**Point defects in crystals that contain indium: maximum atomic spin moment, change in volume per atom and distance to the site's neighbours**

For 11 point defects in crystals that contain indium, the maximum atomic spin moment, change in volume per atom and distance to the site's neighbours were calculated with PBEsol, using VASP 6.6.1. The results are given in the following table.

| crystal | crystal structure | defect | max. spin moment of an atom (μB) | change in volume (%) | mean distance to neighbours (Å) |
|---|---|---|---|---|---|
| InN | wurtzite | Co-doped, cell of 36 atoms | 2.624 | -1.785 | 1.9530 |
| V2InC | P6_3/mmc | 25% Cl, +1.5% biaxial strain in the (0001) plane | 0.881 | 5.399 | 2.5130 |
| Y2ScInO6 | R3 | 25% Zn | 0.113 | -2.964 | 2.1627 |
| InFeCo2 | Heusler | Cu-doped, cell of 32 atoms | 2.801 | 0.540 | 2.5751 |
| Li2InNi | F-43m | 25% Co | 0.826 | -0.012 | 2.6471 |
| GaInP2 | R3m | Ti-doped, cell of 28 atoms | 0.627 | -1.127 | 2.3884 |
| NaInSe2 | R-3m | P-doped, cell of 28 atoms | 0.124 | -0.515 | 2.8191 |
| InBO3 | R-3c | 4.17% N | 0.543 | 0.528 | 1.4503 |
| Ga3InN4 | P3m1 | Fe-doped, cell of 32 atoms | 3.715 | 0.095 | 1.9682 |
| YScIn2N4 | Pm | 6.25% C | 0.200 | 0.707 | 2.3362 |
| InFe3O6 | R3 | Mn-doped, cell of 40 atoms | 3.676 | -0.244 | 1.9211 |

Of the crystals in the table, Fe-doped Ga3InN4 had the largest maximum atomic spin moment, at 3.715 μB, and Y2ScInO6 with 25% Zn the smallest, at 0.113 μB. No clear relation between the maximum atomic spin moment and the distance to the site's neighbours was evident in this table.